Table of substitution energy and change in volume per atom for arsenic-doped crystals

Each row gives the substitution energy and change in volume per atom of one of 7 arsenic-doped crystals, as calculated with MACE-MPA-0 in MACE.

| crystal | crystal structure | defect | substitution energy (eV) | change in volume (%) |
|---|---|---|---|---|
| Ti4BS2N | P-3m1 | As-doped, cell of 32 atoms | 3.11 | 3.704 |
| CuPN2 | I-42d | As-doped, cell of 40 atoms | 3.06 | 4.459 |
| K5Te3 | I4/m | As-doped, cell of 32 atoms | 2.50 | -0.059 |
| ZrOsP | P-62m | As-doped, cell of 27 atoms | 1.04 | 0.901 |
| Si3Ge | P-4m2 | As-doped, cell of 32 atoms | 0.14 | -0.250 |
| TiSb2 | I4/mcm | As-doped, cell of 24 atoms | -0.01 | -1.142 |
| SiSn | P3m1 | As-doped, cell of 24 atoms | -0.08 | -1.919 |

The tendency is clear but not strict: a higher substitution energy usually means a larger change in volume per atom. Compare As-doped Ti4BS2N with As-doped CuPN2: substitution energy 3.11 eV against 3.06 eV, change in volume per atom 3.704 % against 4.459 %. The substitution energy of As-doped Ti4BS2N is higher, yet its change in volume per atom is smaller. Of all entries, As-doped Ti4BS2N has the highest substitution energy, at 3.11 eV, and As-doped SiSn the lowest, at -0.08 eV.